Point defects in crystals that contain selenium: change in volume per atom and substitution energy

The table below lists the change in volume per atom and substitution energy of 13 point defects in crystals that contain selenium. All values were calculated with PBEsol in the unnamed plane-wave code.

| crystal | crystal structure | defect | change in volume (%) | substitution energy (eV) |
|---|---|---|---|---|
| Cu2ZnSnSe4 | I-42m | C-doped, cell of 32 atoms | −3.50 | 3.79 |
| Ga2TeSe2 | I4_1md | P-doped, cell of 30 atoms | −1.15 | 1.57 |
| PbSe | rock salt | Ni-doped, cell of 32 atoms | −1.13 | 2.16 |
| InAgSe2 | I-42d | Ga-doped, cell of 40 atoms | −1.11 | −0.13 |
| MnSe | Immm | Cl-doped, +2% biaxial strain in the (11-20) plane, cell of 36 atoms | −0.46 | 0.10 |
| MgCu3Se2S2 | P3m1 | Ag-doped, cell of 32 atoms | −0.25 | 2.95 |
| ZnAg2GeSe4 | I-4 | Ga-doped, cell of 40 atoms | −0.23 | −0.42 |
| ZnCu2GeSe4 | I-42m | As-doped, cell of 32 atoms | −0.18 | 0.85 |
| BeCd5Se3S3 | P3m1 | P-doped, cell of 48 atoms | −0.07 | 2.16 |
| Pd3Se4 | I4_1/amd | Cl-doped, cell of 28 atoms | −0.01 | 0.11 |
| Cd3SeS2 | P-3m1 | As-doped, cell of 24 atoms | 0.98 | 1.84 |
| MgSe | zinc blende | Sn-doped, cell of 54 atoms | 1.43 | 2.61 |
| Ga2CuAsSe2 | I-4m2 | Br-doped, cell of 30 atoms | 1.79 | 0.85 |

The substitution energy and the change in volume per atom do not seem to be related in any clear way for these crystals. Of the crystals in the table, C-doped Cu2ZnSnSe4 has the highest substitution energy, at 3.79 eV, and Ga-doped ZnAg2GeSe4 has the lowest substitution energy, at −0.42 eV. Here the defects carry no charge, and the energies assume that atoms are exchanged with the pure elements.